What follows is a table of 6 crystals that contain selenium. The volume per atom and maximum atomic spin moment in it were calculated at the PBEsol level with GPAW.

| crystal | structure | volume per atom (Å³) | max. spin moment of an atom (μB) |
|---|---|---|---|
| MnHgSeS | P3m1 | 25.0 | 4.2 |
| MnIn2AgSeS3 | Cm | 24.3 | 3.7 |
| CaMn2Se4 | spinel | 24.2 | 3.7 |
| Fe2TeSe | C222 | 21.7 | 2.4 |
| VMoSe4 | Pc | 19.7 | 1.2 |
| FeCo2Se4 | C2/m | 15.4 | 1.0 |

Of all the entries, FeCo2Se4 has the smallest maximum atomic spin moment (1.0 μB), while MnHgSeS has the largest (4.2 μB). On the whole, maximum atomic spin moment and volume per atom rise together here. Where the maximum atomic spin moment is larger, the volume per atom is usually larger as well.